For 9 crystals of space group P3m1 that contain nitrogen, we calculated the effective electron mass, effective hole mass and lattice parameter a with r2SCAN, using VASP. The results are collected in the table that follows.

```
crystal,electron mass (mₑ),hole mass (mₑ),a (Å)
AlGa3In4N8,0.095,0.3,3.353
In2BN3,0.102,0.3,3.266
Ga5In3N8,0.108,0.5,3.318
Al2In3BN6,0.162,0.5,3.249
ZnSiN2,0.262,0.7,3.044
ScAl3In2N6,0.268,0.7,3.293
AlInBN3,0.278,0.6,3.079
Al5InN6,0.430,0.8,3.169
CuBiNF,0.752,2.5,3.380
```

Knowing the lattice parameter a of a crystal here tells us little about its effective electron mass. No crystal here exceeds CuBiNF in lattice parameter a, which reaches 3.380 Å, and none falls below ZnSiN2, at 3.044 Å.